The following table gives the distance to the site's neighbours, change in volume per atom and maximum gap near the Fermi level for 7 point defects in crystals that contain sulfur. Every entry is the result of a PBEsol calculation performed with the unnamed code.

```
crystal      crystal structure                      defect  mean distance to neighbours (Å)  change in volume (%)  max. gap near the Fermi level (eV)
Pb3Se2S                   Immm  Al-doped, cell of 30 atoms                           2.5923                -1.970                               0.308
SnS2                     Fd-3m                    12.5% Au                           2.4900                -1.198                               0.450
CdAg2SnSeS3                 Cm  Zn-doped, cell of 32 atoms                           2.3790                -0.291                               0.467
MgS                     P6_3mc  Hg-doped, cell of 48 atoms                           2.5386                 0.461                               2.722
Sc2S3                     Fddd   Y-doped, cell of 40 atoms                           2.6663                 1.251                               0.835
MgBe4Se4S                 Imm2  Sb-doped, cell of 50 atoms                           2.5480                 1.699                               1.556
Mg2InCuS4                I-42m  Ag-doped, cell of 32 atoms                           2.4902                 1.727                               1.157
```

I can see no clear relation between distance to the site's neighbours and change in volume per atom in this table. I find SnS2 with 12.5% Au and Ag-doped Mg2InCuS4 almost equal in distance to the site's neighbours (2.4900 Å and 2.4902 Å), yet far apart in change in volume per atom (-1.198 % and 1.727 %). Of the crystals in the table, Y-doped Sc2S3 has the largest distance to the site's neighbours, 2.6663 Å, and Zn-doped CdAg2SnSeS3 the smallest, 2.3790 Å.